# Computed band gap, ionisation energy and electron affinity for films that contain nitrogen

The values in the table below are the band gap, ionisation energy and electron affinity of 15 films that contain nitrogen, calculated with r2SCAN using VASP 6.6.1. The geometries come from an earlier relaxation with PBE, not from these calculations.

| crystal | crystal structure | film | band gap (eV) | ionisation energy (eV) | electron affinity (eV) |
|---|---|---|---|---|---|
| ScN(110) | rock salt | 6.4 Å | 1.334 | 3.63 | 2.30 |
| MgHfN2(110) | I-42d | 8.6 Å | 1.637 | 4.07 | 2.43 |
| Sc3Al2GaN6(11-20) | – | 9 Å, Ga at the surface | 1.241 | 4.03 | 2.78 |
| YScN2(110) | P4/mmm | 21.3 Å | 0.409 | 3.35 | 2.94 |
| LiPN2(110) | I-42d | 9.7 Å | 3.347 | 6.35 | 3.01 |
| YSc2In2N5(110) | C2/m | 9.4 Å | 0.927 | 4.10 | 3.17 |
| Ta3N5(001) | Cmcm | 15.5 Å | 1.549 | 4.95 | 3.40 |
| GaAlN2(010) | Pmc2_1 | 5.5 Å | 2.545 | 5.95 | 3.40 |
| ZnSiN2(11-20) | R3m | 9.3 Å | 1.451 | 5.57 | 4.12 |
| Ga2AsN(11-20) | P3m1 | 7.3 Å | 0.759 | 5.19 | 4.43 |
| AlGa2In3N6(10-10) | P31m | 15.2 Å | 0.992 | 5.44 | 4.45 |
| Si3N4(0001) | P6_3/m | 4.4 Å | 1.574 | 6.03 | 4.46 |
| Ge6Sb2N4O3(110) | – | 9 Å, Sb at the surface | 0.524 | 5.04 | 4.52 |
| Ge2N2O(110) | – | 9 Å, N at the surface | 2.084 | 7.12 | 5.04 |
| Ge3N4(0001) | P6_3/m | 4.7 Å | 0.616 | 6.33 | 5.72 |

The ionisation energy and the electron affinity broadly go together here, so that a higher ionisation energy usually comes with a larger electron affinity. Not every pair fits, though. LiPN2(110) has an ionisation energy of 6.35 eV and Ge6Sb2N4O3(110) one of 5.04 eV, so LiPN2(110) is the one with the higher ionisation energy, and still its electron affinity of 3.01 eV is smaller than the 4.52 eV of Ge6Sb2N4O3(110). Although the ionisation energy of LiPN2(110) (6.35 eV) is close to that of Ge3N4(0001) (6.33 eV), the two crystals are quite far apart in electron affinity, with 3.01 eV against 5.72 eV.